**A table of Young's modulus and heat capacity at 300 K for crystals of space group I4/mmm that contain copper**

All of the numbers in the following table come from calculations with PBEsol, run in VASP 6.6.1. They give the Young's modulus and heat capacity at 300 K of 16 crystals of space group I4/mmm that contain copper.

<table>
<tr><th>crystal</th><th>Young's modulus (GPa)</th><th>isobaric heat capacity at 300 K (J/(K·mol of atoms))</th></tr>
<tr><td>KCu2Se2</td><td>41.8</td><td>25.23</td></tr>
<tr><td>Hf2Cu</td><td>157.9</td><td>24.88</td></tr>
<tr><td>CaCu2Si2</td><td>148.7</td><td>23.21</td></tr>
<tr><td>BaCu2Se2</td><td>65.9</td><td>25.46</td></tr>
<tr><td>TlCu2S2</td><td>56.2</td><td>25.14</td></tr>
<tr><td>Ti4Al3Cu</td><td>160.1</td><td>23.36</td></tr>
<tr><td>TlCu2Se2</td><td>52.1</td><td>25.62</td></tr>
<tr><td>SrCu2Se2</td><td>63.6</td><td>25.52</td></tr>
<tr><td>LiCu2P2</td><td>106.7</td><td>23.30</td></tr>
<tr><td>SrCu2Si2</td><td>150.5</td><td>23.67</td></tr>
<tr><td>LuCu2Si2</td><td>189.8</td><td>22.90</td></tr>
<tr><td>ScCu2</td><td>126.1</td><td>24.29</td></tr>
<tr><td>ScCu2Si2</td><td>184.4</td><td>22.63</td></tr>
<tr><td>SrCu2Ge2</td><td>114.7</td><td>24.72</td></tr>
<tr><td>Al3Cu</td><td>96.8</td><td>24.16</td></tr>
<tr><td>CuAuSn</td><td>93.0</td><td>25.67</td></tr>
</table>

- The Young's modulus and the heat capacity at 300 K generally move in opposite directions here: where the Young's modulus is higher, the heat capacity at 300 K is usually lower.
- We should not expect the rule to hold for every pair. For Hf2Cu and LiCu2P2, the Young's modulus values are 157.9 GPa and 106.7 GPa, so Hf2Cu has the higher one, but the heat capacity at 300 K values are 24.88 J/(K·mol of atoms) and 23.30 J/(K·mol of atoms), and the heat capacity at 300 K of Hf2Cu is higher.
- Averaged over the 4 crystals that contain silicon, the heat capacity at 300 K is 23.10 J/(K·mol of atoms). For all the other crystals, the average is 24.78 J/(K·mol of atoms).
- Reading down the column, we find that the heat capacity at 300 K is highest for CuAuSn, at 25.67 J/(K·mol of atoms), and lowest for ScCu2Si2, at 22.63 J/(K·mol of atoms).